The table lists the formation energy, volume per atom and density of 16 crystals of space group P3m1, calculated with MACE-MPA-0 in MACE.

```json
[
  {"crystal": "MgHgSe2", "formation energy (eV/atom)": -0.73, "volume per atom (Å³)": 29.071, "density (g/cm³)": 5.467},
  {"crystal": "LaYS3", "formation energy (eV/atom)": -2.05, "volume per atom (Å³)": 25.391, "density (g/cm³)": 4.238},
  {"crystal": "SiGeSn2O8", "formation energy (eV/atom)": -1.74, "volume per atom (Å³)": 23.756, "density (g/cm³)": 2.715},
  {"crystal": "MgZn2CdS4", "formation energy (eV/atom)": -0.90, "volume per atom (Å³)": 22.418, "density (g/cm³)": 3.664},
  {"crystal": "Ge11C", "formation energy (eV/atom)": 0.22, "volume per atom (Å³)": 21.587, "density (g/cm³)": 5.198},
  {"crystal": "Si2Ge", "formation energy (eV/atom)": 0.01, "volume per atom (Å³)": 21.291, "density (g/cm³)": 3.349},
  {"crystal": "SiSn4C3", "formation energy (eV/atom)": 1.03, "volume per atom (Å³)": 18.065, "density (g/cm³)": 6.192},
  {"crystal": "HfSi2SnC2", "formation energy (eV/atom)": 0.36, "volume per atom (Å³)": 16.231, "density (g/cm³)": 6.435},
  {"crystal": "CoPtMo2", "formation energy (eV/atom)": 0.07, "volume per atom (Å³)": 14.438, "density (g/cm³)": 12.822},
  {"crystal": "AlB2P3", "formation energy (eV/atom)": -0.24, "volume per atom (Å³)": 14.309, "density (g/cm³)": 2.737},
  {"crystal": "Zn3SnO4", "formation energy (eV/atom)": -1.41, "volume per atom (Å³)": 13.822, "density (g/cm³)": 5.689},
  {"crystal": "NiPtSi", "formation energy (eV/atom)": -0.52, "volume per atom (Å³)": 13.758, "density (g/cm³)": 11.340},
  {"crystal": "ZrHf2C2N", "formation energy (eV/atom)": -1.30, "volume per atom (Å³)": 12.401, "density (g/cm³)": 10.852},
  {"crystal": "MnFeCo9Pt", "formation energy (eV/atom)": 0.01, "volume per atom (Å³)": 11.661, "density (g/cm³)": 9.924},
  {"crystal": "W2Si3C5", "formation energy (eV/atom)": 0.09, "volume per atom (Å³)": 11.375, "density (g/cm³)": 7.474},
  {"crystal": "Ti4W3MoC4N4", "formation energy (eV/atom)": -0.62, "volume per atom (Å³)": 10.117, "density (g/cm³)": 9.674}
]
```

At the two ends of the density range are CoPtMo2, with 12.822 g/cm³, and SiGeSn2O8, with 2.715 g/cm³. Sorting by volume per atom roughly reverses the order by density: a larger volume per atom mostly goes with a lower density. An exception appears with MgHgSe2, whose volume per atom of 29.071 Å³ exceeds that of AlB2P3 (14.309 Å³). Its density, 5.467 g/cm³, is nevertheless higher than that of AlB2P3, 2.737 g/cm³. Density equals mean atomic mass divided by volume per atom. For MgHgSe2 the volume per atom is larger than for AlB2P3, but the mean atomic mass is higher, 95.7 u against 23.6 u, which makes MgHgSe2 the denser of the two.